Calculated formation energy and effective hole mass for crystals that contain oxygen

For 13 crystals that contain oxygen, formation energy and effective hole mass were calculated with r2SCAN in GPAW. The table sums up what came out. The average atomic mass needs no calculation of this kind, since the formula fixes it.

```
crystal,formation energy (eV/atom),hole mass (mₑ),mean atomic mass (u)
Zr3HfO8 (Pmmm),-3.72,1.96,48.35
LaLuO3 (P3m1),-3.68,1.23,72.38
ZrHf2SiO8 (Cmmm),-3.40,2.29,50.36
YTaO4 (P-4m2),-3.33,1.38,55.64
MgAl2O4 (spinel),-3.22,2.62,20.32
TaAlO4 (Cmmm),-3.13,1.64,45.32
HfSiO4 (I4_1md),-3.10,1.75,45.10
NbAlO4 (I-4m2),-3.01,2.84,30.65
MgTi2ZnO6 (C2/c),-2.83,3.55,28.14
Sr2HfPbO6 (Fm-3m),-2.73,1.28,65.69
Al3InO6 (Pm),-2.64,2.88,29.18
ScTaPb2O6 (Amm2),-2.58,0.61,73.63
SiGeSn2O8 (Immm),-2.01,1.37,38.84
```

- For effective hole mass, the range runs from 0.61 mₑ for ScTaPb2O6 up to 3.55 mₑ for MgTi2ZnO6.
- In most cases a larger effective hole mass goes along with a lower mean atomic mass.
- The trend breaks for ZrHf2SiO8 and SiGeSn2O8. With 2.29 mₑ against 1.37 mₑ, the effective hole mass of ZrHf2SiO8 is larger, while its mean atomic mass of 50.36 u is higher than the 38.84 u of SiGeSn2O8.
- A further case is Al3InO6. With 2.88 mₑ, it has the larger effective hole mass compared with 2.62 mₑ for MgAl2O4, yet its mean atomic mass of 29.18 u is higher than the 20.32 u found for MgAl2O4.
- If we split the table, the 3 crystals that contain tantalum come to 1.21 mₑ on average for effective hole mass, and the remaining ones to 2.18 mₑ.